### The band gap and ionisation energy of films that contain oxygen

The table lists the band gap and ionisation energy of 15 films that contain oxygen, calculated with PBE in CP2K. All structures had been relaxed with PBEsol prior to the calculations reported here.

\begin{tabular}{lrrrr}
\hline
crystal & crystal structure & film & band gap (eV) & ionisation energy (eV) \\
\hline
LaTaO4(001) & P2\_1/c & 7.6 Å & 4.069 & 5.63 \\
ZrSeO(001) & P2\_13 & 8.7 Å & 1.465 & 4.61 \\
MgSiO3(100) & Pnma & 4.9 Å & 3.325 & 5.98 \\
NbNO(001) & P2\_1/c & 7.6 Å & 1.671 & 6.79 \\
Al2O3(100) & C2/m & 5.7 Å & 4.296 & 7.17 \\
Sr2TiSnO6(100) & I4/m & 5.6 Å & 3.086 & 5.50 \\
Si2N2O(110) & Cmc2\_1 & 18.8 Å & 3.999 & 6.85 \\
HfTiO4(100) & P-42\_1m & 4.7 Å & 3.668 & 7.82 \\
CaHfO2F2(11-20) & R3m & 5.5 Å & 4.590 & 7.14 \\
SrHfO3(001) & Pnma & 11.5 Å & 3.813 & 5.73 \\
TiO2(010) & Pbca & 9.2 Å & 2.595 & 7.98 \\
YTaO4(100) & P2\_1 & 15.3 Å & 2.921 & 6.82 \\
ZrO2(100) & P4\_2/nmc & 7.2 Å & 3.517 & 5.97 \\
HfSiO4(010) & Cmmm & 16.3 Å & 1.408 & 7.26 \\
ZrTiO4(001) & I4\_1/a & 7.8 Å & 3.093 & 7.42 \\
\hline
\end{tabular}

The band gap ranges from 1.408 eV for HfSiO4(010) to 4.590 eV for CaHfO2F2(11-20). The table shows no clear relation between the band gap and the ionisation energy. The band gap hardly distinguishes Sr2TiSnO6(100) from ZrTiO4(001), at 3.086 eV and 3.093 eV, whereas the ionisation energy differs clearly: 5.50 eV against 7.42 eV.